# Films with (11-20) faces, with calculated ionisation energy, electron affinity and band gap

Below are 10 films with (11-20) faces. For each, the table gives ionisation energy, electron affinity and band gap as calculated with RPBE+D3 in GPAW. Geometries were not relaxed here. They were taken from a relaxation with PBEsol.

```
crystal          crystal structure             film  ionisation energy (eV)  electron affinity (eV)  band gap (eV)
SrCaF4(11-20)                 R-3m            4.0 Å                    6.97                     1.2          5.731
SrPbF4(11-20)                 R-3m            8.3 Å                    5.98                     1.1          4.861
Ag2IBr(11-20)                  R3m            4.5 Å                    5.23                     2.9          2.299
CdZnS2(11-20)                  R3m            7.9 Å                    5.95                     3.8          2.142
GaAlAs2(11-20)                 R3m            4.0 Å                    5.20                     3.4          1.797
GaP(11-20)                wurtzite           11.5 Å                    5.35                     3.8          1.597
GaIn2Sb3(11-20)               P3m1            4.5 Å                    4.54                     3.4          1.159
AlAs(11-20)               wurtzite            6.0 Å                    5.37                     4.4          1.003
CdSiCS(11-20)                 P3m1           10.0 Å                    4.66                     3.8          0.910
Sn(11-20)                      R-3  7.0 Å, H-capped                    4.52                     3.7          0.828
```

The band gap follows the ionisation energy in most cases. A higher ionisation energy tends to mean a larger band gap. An example that breaks the trend is AlAs(11-20), whose ionisation energy of 5.37 eV is higher than the 5.20 eV of GaAlAs2(11-20), but whose band gap of 1.003 eV is smaller than the 1.797 eV of GaAlAs2(11-20). For SrPbF4(11-20) and CdZnS2(11-20), the ionisation energy is close (5.98 eV, 5.95 eV). The band gap is 4.861 eV for SrPbF4(11-20) and 2.142 eV for CdZnS2(11-20). Ionisation energy ranges from 4.52 eV for Sn(11-20) to 6.97 eV for SrCaF4(11-20).